**Computed c-axis Drude plasma energy, mean nearest-neighbour distance, degree of spin polarisation near the Fermi level and c-axis product of resistivity and mean free path across crystals that contain cobalt**

For 6 crystals that contain cobalt, the c-axis Drude plasma energy, mean nearest-neighbour distance, degree of spin polarisation near the Fermi level and c-axis product of resistivity and mean free path were calculated with PBE using VASP 6.6.1, and the table gives the results.

\begin{tabular}{lrrrr}
\hline
crystal & c-axis Drude plasma energy (eV) & mean nearest-neighbour distance (Å) & degree of spin polarisation (\%) & c-axis product of resistivity and mean free path (×10⁻¹⁶ Ω m²) \\
\hline
Fe2CoNi (P4mm) & 5.53 & 2.463 & 58.59 & 8.054 \\
Co3Cu (P-6m2) & 5.21 & 2.464 & 68.15 & 9.619 \\
Fe2CoNi (P-6m2) & 5.04 & 2.504 & 65.97 & 8.651 \\
Co2CuRu (P-6m2) & 5.00 & 2.534 & 24.87 & 8.585 \\
TiCoCuPd (P4mm) & 2.80 & 2.549 & 21.82 & 27.536 \\
CoMo (R-3m) & 6.44 & 2.647 & 8.33 & 6.520 \\
\hline
\end{tabular}

- As the mean nearest-neighbour distance increases, the degree of spin polarisation near the Fermi level mostly decreases.
- Co3Cu and Fe2CoNi (P4mm) run against this tendency: Co3Cu has the larger mean nearest-neighbour distance (2.464 Å against 2.463 Å), yet its degree of spin polarisation near the Fermi level is higher, 68.15 % against 58.59 %.
- At 68.15 %, the degree of spin polarisation near the Fermi level of Co3Cu is the highest in the set, and at 8.33 %, that of CoMo is the lowest.